Table of volume per atom and formation energy for crystals of space group Cmcm that contain copper

The values in the following table are the volume per atom and formation energy of 8 crystals of space group Cmcm that contain copper. I obtained them from PBE calculations carried out in VASP. The column of mean atomic mass needs no calculation, since the formula fixes it.

| crystal | mean atomic mass (u) | volume per atom (Å³) | formation energy (eV/atom) |
|---|---|---|---|
| Nd3Mn4Cu4 | 82.4 | 19.1 | 0.075 |
| Cu3Se2S | 63.4 | 19.1 | -0.178 |
| CaCuTeO | 61.8 | 18.7 | -1.242 |
| Cu2AuPdSn2 | 111.3 | 17.9 | -0.177 |
| CdCuAg | 94.6 | 17.5 | 0.047 |
| CaCuSeO | 49.6 | 16.7 | -1.327 |
| CaCuSO | 37.9 | 15.6 | -1.358 |
| Ga3FeCu5Sn | 70.1 | 15.0 | 0.042 |

The formation energy ranges from -1.358 eV/atom for CaCuSO to 0.075 eV/atom for Nd3Mn4Cu4. On the whole, the mean atomic mass is higher where the formation energy is higher.

Nd3Mn4Cu4 has a higher formation energy than Cu2AuPdSn2 (0.075 eV/atom against -0.177 eV/atom), yet its mean atomic mass is lower: 82.4 u against 111.3 u. With formation energies of -0.178 eV/atom and -0.177 eV/atom, Cu3Se2S and Cu2AuPdSn2 are almost alike in this respect. Their mean atomic masses, 63.4 u and 111.3 u, are not.